For 8 crystals of space group P6_3/mmc, the volume per atom and minimum optical phonon frequency listed here were calculated with HISS, using the unnamed plane-wave code.

```
crystal  volume per atom (Å³)  min. optical phonon at Γ (cm⁻¹)
CaCuP                  18.498                           103.34
LaCuO2                 18.023                            33.39
MoC                    10.080                           161.14
MoP                    13.941                           125.99
CaCuSb                 23.653                            63.12
MoN                     9.670                           132.28
CaCuAs                 20.043                            83.01
MoAs                   15.589                           109.12
```

The volume per atom ranges from 9.670 Å³ for MoN to 23.653 Å³ for CaCuSb. As a rule, the minimum optical phonon frequency tends to be lower where the volume per atom is larger. For CaCuAs, the volume per atom of 20.043 Å³ exceeds the 18.023 Å³ of LaCuO2, yet its minimum optical phonon frequency is higher, 83.01 cm⁻¹ against 33.39 cm⁻¹, contrary to the trend. The 4 crystals that contain molybdenum have a mean volume per atom of 12.320 Å³, the others one of 20.054 Å³.